I ran PBEsol calculations in GPAW 26.7.0 on 8 crystals of space group P4/nmm that contain molybdenum, and the table below collects their density, lattice parameter a, density of states near the Fermi level and formation energy.

| crystal | density (g/cm³) | a (Å) | DOS within 0.2 eV of the Fermi level (states/eV per atom) | formation energy (eV/atom) |
|---|---|---|---|---|
| WMo | 15.0 | 3.141 | 0.52 | -0.01 |
| TaMo | 14.0 | 3.184 | 0.59 | -0.13 |
| TaMoN | 13.3 | 3.068 | 0.25 | -0.90 |
| AgMo | 10.5 | 3.248 | 0.75 | 0.41 |
| PdMoGe | 9.8 | 3.756 | 0.64 | -0.14 |
| TiMo2N | 8.4 | 3.055 | 0.61 | -0.87 |
| CeMoSi | 7.5 | 3.888 | 2.36 | -0.38 |
| YMoSi | 6.3 | 3.859 | 0.77 | -0.59 |

Crystals with a higher density of states near the Fermi level mostly have a larger lattice parameter a as well, though not in every case. I note an exception in TiMo2N and WMo. The density of states near the Fermi level is 0.61 states/eV per atom for TiMo2N and 0.52 states/eV per atom for WMo, and the lattice parameter a is 3.055 Å and 3.141 Å, so the lattice parameter a of TiMo2N is smaller. I find the highest density of states near the Fermi level for CeMoSi (2.36 states/eV per atom) and the lowest for TaMoN (0.25 states/eV per atom).